# Computed transverse speed of sound and band gap of crystals that contain antimony

This table lists the transverse speed of sound and band gap of 6 crystals that contain antimony. All values were calculated with PBE in CP2K 2026.2.

| crystal | transverse speed of sound (km/s) | band gap (eV) |
|---|---|---|
| In4Sb2AsP (P3m1) | 2.0 | 0.00 |
| Y2BiSb (P4/mmm) | 2.3 | 0.00 |
| GaIn2Sb2P (P3m1) | 2.2 | 0.00 |
| Al2GaInSb4 (I-42m) | 2.4 | 0.36 |
| Al3InSb4 (P-43m) | 2.5 | 0.79 |
| InAlSb2 (P-4m2) | 2.2 | 0.25 |

- Al3InSb4 has the highest transverse speed of sound in the table, at 2.5 km/s. In4Sb2AsP has the lowest transverse speed of sound, at 2.0 km/s.
- Crystals with a larger band gap tend to have a higher transverse speed of sound as well.
- Take InAlSb2 and Y2BiSb. The band gap of InAlSb2 is larger, 0.25 eV against 0.00 eV. But its transverse speed of sound is lower, 2.2 km/s against 2.3 km/s.
- The 3 crystals that contain aluminium have a mean transverse speed of sound of 2.4 km/s. For the others the mean is 2.2 km/s.